We consider 13 crystals that contain cadmium. Their band gap and volume per atom were computed in SIESTA at the PW91 level and are listed below. One column differs in kind. The mean atomic mass follows from the formula and is not a calculated result.

```
crystal,band gap (eV),volume per atom (Å³),mean atomic mass (u)
Cd8SeS7 (P3m1),0.8,26.040,75
CdO (wurtzite),0.0,16.955,64
CsCdF3 (cubic perovskite),3.3,18.693,60
CsKY2Cd2N4 (I-42m),0.3,24.076,63
MgCdTe2 (P4/mmm),0.0,28.097,98
HgCdTe2 (R3m),0.0,36.491,142
MgCd4SeS4 (R3m),0.9,26.301,68
CsYCdN2 (P-4m2),0.2,25.006,72
Sr2Cd5Pd5 (P-6m2),0.0,21.636,106
Cd8Se5S3 (C2/m),0.0,22.562,87
CdHg4Te5 (I-4m2),0.0,36.587,155
Zn2Cd3Hg2Te7 (R3m),0.3,33.664,126
Zn3CdO4 (P3m1),0.3,13.168,47
```

- Among these crystals, the volume per atom of CdHg4Te5 is largest, namely 36.587 Å³. That of Zn3CdO4 is smallest, namely 13.168 Å³.
- Crystals with a larger volume per atom tend to have a higher mean atomic mass as well. The rule is not strict.
- MgCd4SeS4 is an exception. Its volume per atom is larger than that of Sr2Cd5Pd5 (26.301 Å³ against 21.636 Å³). Yet its mean atomic mass, 68 u, is lower than that of Sr2Cd5Pd5, 106 u.

Volumes from PW91 tend to be slightly too large compared with measurement. As a consequence, densities come out slightly too low.